## Crystals that contain germanium: density of states near the Fermi level, volume per atom and Fermi velocity

The table lists the density of states near the Fermi level, volume per atom and Fermi velocity of 9 crystals that contain germanium, calculated with PBE in VASP. The calculations do not produce the mean atomic mass. It follows from the formula.

```
crystal            DOS within 0.2 eV of the Fermi level (states/eV per atom)  volume per atom (Å³)  mean atomic mass (u)  mean Fermi velocity (×10⁵ m/s)
Ge3Sn (Fm-3m)                                                            0.5                 21.53                  84.1                            12.1
GePb3 (P-4m2)                                                            0.3                 38.53                 173.6                             6.0
Ge2SnPb (Pmm2)                                                           0.2                 31.86                 117.8                             5.4
WGe (WC type)                                                            0.3                 16.15                 128.2                             4.8
NbGe (rock salt)                                                         0.8                 18.20                  82.8                             4.7
ScRuGe2 (Heusler)                                                        0.6                 16.12                  72.8                             4.1
ZrTiGe2 (R-3m)                                                           0.3                 19.02                  71.1                             3.9
TiGe (R-3m)                                                              0.9                 16.44                  60.2                             3.6
FeGe (P6_3/mmc)                                                          1.1                 17.71                  64.2                             2.7
```

The Fermi velocity ranges from 2.7 ×10⁵ m/s for FeGe to 12.1 ×10⁵ m/s for Ge3Sn. In most cases, a crystal with a higher mean atomic mass also shows a higher Fermi velocity. WGe runs against this tendency: its mean atomic mass is higher than that of Ge3Sn (128.2 u against 84.1 u), yet its Fermi velocity is lower (4.8 ×10⁵ m/s against 12.1 ×10⁵ m/s). A similar mean atomic mass, 84.1 u for Ge3Sn and 82.8 u for NbGe, does not bring a similar Fermi velocity. The values are 12.1 ×10⁵ m/s and 4.7 ×10⁵ m/s.